### A comparison of outward shift of the neighbours and maximum shift of a host atom across point defects in crystals that contain phosphorus

The following table lists 12 point defects in crystals that contain phosphorus together with their outward shift of the neighbours and maximum shift of a host atom, values that were obtained from PBE calculations carried out in the unnamed plane-wave code.

```
crystal       crystal structure                                                                                defect  mean outward shift of neighbours (Å)  max. shift of a host atom (Å)
AlGaPN                     Pmm2                                                          Al vacancy, cell of 31 atoms                                  0.35                          0.643
SnPS3                        Pc                                       S-on-P antisite (site 2 of 2), cell of 40 atoms                                  0.17                          0.478
Ca4BiPO                    I4mm                                                           P vacancy, cell of 34 atoms                                  0.05                          0.241
Ga4B2SbP5                  P3m1                                       P-on-B antisite (site 2 of 2), cell of 36 atoms                                  0.03                          0.339
Hf2Si2PI                   P4mm                                   Hf vacancy (next to 4 P and 4 Si), cell of 23 atoms                                 -0.08                          0.169
AlIn5SbAs3P2                 P1                                   P vacancy (next to 1 Al and 3 In), cell of 35 atoms                                 -0.12                          0.491
BP                  zinc blende                                                     B-on-P antisite, cell of 54 atoms                                 -0.13                          0.133
AlGa3Sb2P2                   Cm                                                          Al vacancy, cell of 31 atoms                                 -0.18                          0.402
AlGa4P5                    Imm2                                   P vacancy (next to 2 Al and 2 Ga), cell of 29 atoms                                 -0.20                          0.229
Al3As2P                    P3m1                                            As vacancy (site 2 of 2), cell of 53 atoms                                 -0.21                          0.274
Ga4As3P                     R3m  Ga vacancy (site 2 of 4), −0.5% biaxial strain in the (0001) plane, cell of 31 atoms                                 -0.22                          0.270
GaInAsP                      Cm                                  As vacancy (next to 1 Ga and 3 In), cell of 35 atoms                                 -0.31                          0.613
```

Within this set, the Al vacancy in AlGaPN has the largest maximum shift of a host atom, at 0.643 Å, whereas the B-on-P antisite in BP has the smallest maximum shift of a host atom, at 0.133 Å. The maximum shift of a host atom offers little guidance as to the outward shift of the neighbours here, since the two show no clear connection across the table.